For 6 crystals that contain tungsten, the band gaps were calculated with N12 using VASP, and the results are collected in the table below. The geometries used here are not relaxed with the same method as the properties. They come from an earlier relaxation with r2SCAN. Unlike the other columns, the mean atomic mass is taken from the formula rather than from the calculations.

\begin{tabular}{lrrr}
\hline
crystal & structure & band gap (eV) & mean atomic mass (u) \\
\hline
WMoSi2Ge2 & Amm2 & 0.00 & 80.2 \\
ZnWN2 & P6\_3/mmc & 0.28 & 69.3 \\
MgZn3W4N8 & C2/m & 0.41 & 66.7 \\
MgZnW2N4 & Imm2 & 0.54 & 64.2 \\
Mg3ZnW4N8 & C2/m & 0.72 & 61.6 \\
MgWN2 & P6\_3/mmc & 1.09 & 59.0 \\
\hline
\end{tabular}

In this table the ranking by mean atomic mass is the ranking by band gap turned upside down, entry for entry.